Density, effective hole mass and minimum direct gap calculated for crystals that contain gallium

The values in the table were obtained from PBEsol calculations in VASP 6.6.1 and cover the density, effective hole mass and minimum direct gap of 12 crystals that contain gallium.

```
crystal      structure  density (g/cm³)  hole mass (mₑ)  minimum direct gap (eV)
GaIn2B3N6           Cm            6.053             0.6                    1.436
GaAuSiSe4          I-4            5.990             0.3                    1.065
Sr3Ga2O6        I4/mmm            5.561             1.1                    1.974
Ga5As4P             Cm            5.098             0.1                    0.675
Sc2Ga3Sb5         Imm2            4.828             0.9                    0.679
Al2Ga2InAs5      I-4m2            4.758             0.1                    0.597
Sc4AlGa3N8        P3m1            4.333             3.5                    2.340
MgScGaO4           R3m            4.283             1.4                    3.279
AlGa4AsP4          R3m            4.057             0.2                    1.300
Al3GaIn2P6          Cm            3.570             0.3                    1.453
ScGaP2            P3m1            3.233             0.3                    1.393
Al4GaP4N          Imm2            2.884             0.4                    0.550
```

The density ranged from 2.884 g/cm³ for Al4GaP4N to 6.053 g/cm³ for GaIn2B3N6, so these two crystals had the lowest and the highest density in the set. No clear connection between the effective hole mass and the density was found in this set. Among the crystals in the table, 5 contain phosphorus. Their mean density came to 3.768 g/cm³, while the remaining crystals averaged 5.115 g/cm³.